Results for point defects in crystals that contain niobium: distance to the site's neighbours and change in volume per atom

For each of 11 point defects in crystals that contain niobium, the table lists the distance to the site's neighbours and change in volume per atom. These are computed values, obtained with rVV10 as implemented in the unnamed plane-wave code.

```
crystal     crystal structure                      defect  mean distance to neighbours (Å)  change in volume (%)
NbWSe4                  P-6m2                       25% P                           2.4335                 −2.46
NbMoS4                     Cm   P-doped, cell of 36 atoms                           2.4596                 −0.18
NbWSe2S2                   Pm                     12.5% P                           2.4622                 −0.11
Nb2PdSe2S4               C2/m  Au-doped, cell of 45 atoms                           2.4812                  0.51
NbW3Se8                 P-6m2  As-doped, cell of 36 atoms                           2.5784                 −0.10
NbSe2                P6_3/mmc   V-doped, cell of 24 atoms                           2.5816                 −0.40
Nb2Sn2SeS7               P3m1  Ga-doped, cell of 36 atoms                           2.6023                  1.36
NbS2                CdI2 type  As-doped, cell of 27 atoms                           2.6302                  0.38
NbS3                      P-1  Zr-doped, cell of 32 atoms                           2.6388                 −0.48
NbWSeS3                    Cm  Br-doped, cell of 24 atoms                           2.6670                 −0.16
NbTe2               CdI2 type                    12.5% Bi                           2.9799                 −0.86
```

The change in volume per atom ranges from −2.46 % for NbWSe4 with 25% P to 1.36 % for Ga-doped Nb2Sn2SeS7. We see no clear connection between the change in volume per atom and the distance to the site's neighbours of these crystals.